**Calculated values: density and minimum direct gap of crystals that contain nickel**

The table below lists density and minimum direct gap for 7 crystals that contain nickel, calculated with PBE in ABINIT 10.8.3. Mean atomic mass is fixed by composition and is listed for reference, not as a result.

```
crystal,structure,density (g/cm³),minimum direct gap (eV),mean atomic mass (u)
TiNiGe,half-Heusler,6.54,1.359,59.73
HfNiGe,half-Heusler,10.17,1.245,103.27
ScNiSb,half-Heusler,6.53,1.237,75.14
YNiSb,half-Heusler,6.94,1.175,89.79
LuNiSb,half-Heusler,9.55,1.107,118.47
Na2NiO2,Cmc2_1,3.72,1.063,27.33
Na2NiO2,Immm,3.59,0.956,27.33
```

As a rule, mean atomic mass and density go up together here: a higher mean atomic mass mostly comes with a higher density. ScNiSb and TiNiGe do not fit the tendency. The mean atomic mass of ScNiSb is higher (75.14 u against 59.73 u), while its density is lower (6.53 g/cm³ against 6.54 g/cm³). Density is the mean atomic mass divided by the volume per atom. With mass in u and volume in Å³, multiply by 1.6605 to get g/cm³.